Results for crystals of space group P3m1 that contain arsenic: formation energy and elastic constant C11

For this table we calculated the formation energy and elastic constant C11 of 14 crystals of space group P3m1 that contain arsenic, using PET-OMat-S as implemented in UPET.

| crystal | formation energy (eV/atom) | C11 (GPa) |
|---|---|---|
| La2AsN | -1.07 | 54.0 |
| AlGa3SbAs3 | -0.26 | 96.3 |
| B3BiSbAs | 0.49 | 202.2 |
| ScAlAs2 | -0.62 | 79.7 |
| Y2AsN | -1.14 | 75.0 |
| GaIn2As2N | -0.06 | 102.2 |
| Al4In2BiAs4P | -0.28 | 93.7 |
| Ga3As2N | -0.11 | 113.2 |
| In6SbAsP2N2 | 0.08 | 86.4 |
| Sc2AsN | -1.09 | 91.4 |
| Al4Ga4Sb5As3 | -0.21 | 93.2 |
| In6AsP5 | -0.23 | 97.9 |
| In6SbAs5 | -0.20 | 81.2 |
| MnRhBiAs | -0.09 | 96.7 |

There is a general trend in the table for the elastic constant C11 to be higher where the formation energy is higher. The trend does not hold for In6SbAsP2N2 and In6AsP5. In6SbAsP2N2 has a higher formation energy than In6AsP5 (0.08 eV/atom and -0.23 eV/atom). Its elastic constant C11 of 86.4 GPa is still lower than the 97.9 GPa of In6AsP5. In6SbAs5 likewise does not follow the tendency when set against Al4In2BiAs4P. With -0.20 eV/atom, its formation energy is higher than the -0.28 eV/atom of Al4In2BiAs4P, while its elastic constant C11 is lower, at 81.2 GPa compared with 93.7 GPa. In the series Sc2AsN -1.09 eV/atom, Y2AsN -1.14 eV/atom, La2AsN -1.07 eV/atom, only one element changes, moving down its group, but the formation energy does not move in one direction throughout.

Keep in mind that these results say nothing about whether each crystal can be made. Some are known only from calculations.